## Films that contain lithium: calculated minimum direct gap and surface energy

Using FLEUR with PBEsol, I obtained minimum direct gap and surface energy for 13 films that contain lithium. These are listed in the table.

| crystal | crystal structure | film | minimum direct gap (eV) | surface energy (J/m²) |
|---|---|---|---|---|
| LiCl(001) | rock salt | 12.8 Å | 6.03 | 0.2 |
| NaLiCl2(11-20) | R-3m | 11.3 Å | 4.78 | 0.3 |
| Li2Se(111) | antifluorite | 10.3 Å | 3.26 | 0.3 |
| LiH(110) | rock salt | 7.0 Å | 2.70 | 0.8 |
| LiGaO2(001) | I4_1/amd | 10.7 Å | 2.18 | 1.2 |
| LiAg2Br3(100) | Cmmm | 8.4 Å | 1.75 | 0.2 |
| Li4NCl(11-20) | R-3m | 7.2 Å | 1.49 | 0.6 |
| Li4PCl(11-20) | R-3m | 10.5 Å | 1.21 | 0.4 |
| Li3N(11-20) | P6/mmm | 12.6 Å | 1.08 | 0.9 |
| LiSbTe2(10-10) | P-3m1 | 7.4 Å | 0.95 | 0.3 |
| Li3Bi(0001) | P6_3/mmc | 8.5 Å | 0.95 | 0.4 |
| Li3Sb(110) | Fm-3m | 11.5 Å | 0.87 | 0.6 |
| LiCuO2(100) | C2/m | 12.5 Å | 0.65 | 0.2 |

Of all the crystals, LiCl(001) has the largest minimum direct gap, at 6.03 eV, and LiCuO2(100) has the smallest, at 0.65 eV. The minimum direct gap and the surface energy do not appear to be related in any clear way here. The mean minimum direct gap is 3.38 eV for the 4 crystals that contain chlorine and 1.60 eV for those that do not.